For 15 crystals of three elements, we collect here the net spin moments per atom as calculated with LAK using VASP. All calculations start from structures that had already been relaxed with r2SCAN. The mean atomic mass is included for reference. It follows from the formula and is not an outcome of the calculations.

| crystal | structure | net moment per atom (μB) | mean atomic mass (u) |
|---|---|---|---|
| Mn5Al4Ga | P4/mmm | 1.7 | 45.23 |
| Fe2CoSi | F-43m | 1.5 | 49.68 |
| BiFeO3 | R3c | 0.0 | 62.56 |
| Fe2CoGe | F-43m | 1.6 | 60.81 |
| AlCoNi | half-Heusler | 0.8 | 48.20 |
| Mn4Ga5Ni | P4/mmm | 1.2 | 62.71 |
| VSnO4 | P-42_1m | 0.2 | 38.94 |
| CsNiF3 | cubic perovskite | 0.0 | 49.72 |
| Sr2VO4 | I4/mmm | 0.1 | 41.45 |
| V2AlO4 | spinel | 0.7 | 27.55 |
| NaTi2O4 | Pnma | 0.1 | 26.10 |
| HfVO4 | R-3m | 0.2 | 48.90 |
| Mg3FeO4 | Pm-3m | 0.5 | 24.09 |
| Nb3VO8 | Immm | 0.3 | 38.14 |
| TiIrO3 | R3c | 0.2 | 57.62 |

Taken as a group, the 9 crystals that contain oxygen show a mean net spin moment per atom of 0.3 μB. For the remaining crystals the mean is 1.1 μB. Knowing the net spin moment per atom of a crystal here tells us little about its mean atomic mass.